Reading a table of yttrium vacancies: density of states near the Fermi level and defect formation energy

Consider the following 12 yttrium vacancies. Their density of states near the Fermi level and defect formation energy were calculated using VASP 6.6.1 at the PBEsol level, and the results are given in the table.

| crystal | crystal structure | defect | DOS within 0.4 eV of the Fermi level (states/eV per atom) | defect formation energy (eV) |
|---|---|---|---|---|
| Y3Au2 | P4/mbm | Y vacancy (14-fold site), cell of 29 atoms | 1.021 | 0.44 |
| YSe | I4/mmm | Y vacancy, −2% biaxial strain in the (001) plane, cell of 31 atoms | 0.422 | 0.77 |
| YAg | CsCl type | Y vacancy, cell of 31 atoms | 0.786 | 1.52 |
| YSc | WC type | Y vacancy, −2.4% biaxial strain in the (0001) plane, cell of 35 atoms | 1.718 | 1.71 |
| YHg | CsCl type | Y vacancy, cell of 31 atoms | 0.909 | 1.81 |
| Y3Si2F | P-4m2 | Y vacancy (16-fold site), cell of 23 atoms | 0.559 | 2.46 |
| YAl2Ge2 | P-3m1 | Y vacancy, cell of 29 atoms | 0.250 | 2.69 |
| Y2MgGe2 | P4/mbm | Y vacancy, cell of 29 atoms | 0.425 | 3.78 |
| Y2AlSi2 | Immm | Y vacancy, +1.5% biaxial strain in the (001) plane, cell of 34 atoms | 0.498 | 4.30 |
| YNi2B2C | I4/mmm | Y vacancy, cell of 29 atoms | 0.328 | 4.91 |
| YAs | rock salt | Y vacancy, cell of 31 atoms | 0.277 | 6.37 |
| Y2BiO2 | I4/mmm | Y vacancy, −0.75% biaxial strain in the (001) plane, cell of 24 atoms | 0.227 | 7.37 |

- Crystals with a higher density of states near the Fermi level tend, on the whole, to have a lower defect formation energy.
- Compare the Y vacancy in YHg with the Y vacancy in YSe: the Y vacancy in YHg has the higher density of states near the Fermi level, 0.909 states/eV per atom as against 0.422 states/eV per atom, and yet its defect formation energy (1.81 eV) is higher than that of the Y vacancy in YSe (0.77 eV).
- Of all the crystals listed, the Y vacancy in YSc has the highest density of states near the Fermi level (1.718 states/eV per atom) and the Y vacancy in Y2BiO2 the lowest (0.227 states/eV per atom).

The defects are neutral, and their energies are for atoms exchanged with the pure elements.